For 11 crystals of two elements, we calculated the minimum direct gaps. The calculations used G0W0@r2SCAN and were carried out in VASP. The geometries used here were relaxed in advance with r2SCAN. The calculations did not produce the mean atomic mass. It follows from the formula of each crystal.

```json
[
  {"crystal": "Ag2Te", "structure": "Cmcm", "mean atomic mass (u)": 114, "minimum direct gap (eV)": 0.969},
  {"crystal": "Si4Ge", "structure": "C2/m", "mean atomic mass (u)": 37, "minimum direct gap (eV)": 1.510},
  {"crystal": "BaSi2", "structure": "Pnma", "mean atomic mass (u)": 64, "minimum direct gap (eV)": 1.545},
  {"crystal": "ZnS", "structure": "R3m", "mean atomic mass (u)": 49, "minimum direct gap (eV)": 3.580},
  {"crystal": "MgTe", "structure": "zinc blende", "mean atomic mass (u)": 76, "minimum direct gap (eV)": 4.015},
  {"crystal": "MgTe", "structure": "P4_2/mnm", "mean atomic mass (u)": 76, "minimum direct gap (eV)": 4.039},
  {"crystal": "SrO", "structure": "P6_3/mmc", "mean atomic mass (u)": 52, "minimum direct gap (eV)": 4.179},
  {"crystal": "MgSe", "structure": "P4_2/mnm", "mean atomic mass (u)": 52, "minimum direct gap (eV)": 4.466},
  {"crystal": "MgO", "structure": "P4_2/mnm", "mean atomic mass (u)": 20, "minimum direct gap (eV)": 6.026},
  {"crystal": "MgO", "structure": "R-3m", "mean atomic mass (u)": 20, "minimum direct gap (eV)": 6.785},
  {"crystal": "NaN3", "structure": "C2/m", "mean atomic mass (u)": 16, "minimum direct gap (eV)": 8.306}
]
```

As a rule, the minimum direct gap is smaller where the mean atomic mass is higher. Compare MgTe (P4_2/mnm) with Si4Ge. The mean atomic mass is 76 u for MgTe (P4_2/mnm) and 37 u for Si4Ge. The minimum direct gap is 4.039 eV for MgTe (P4_2/mnm) and 1.510 eV for Si4Ge. So MgTe (P4_2/mnm) has the higher mean atomic mass but the larger minimum direct gap.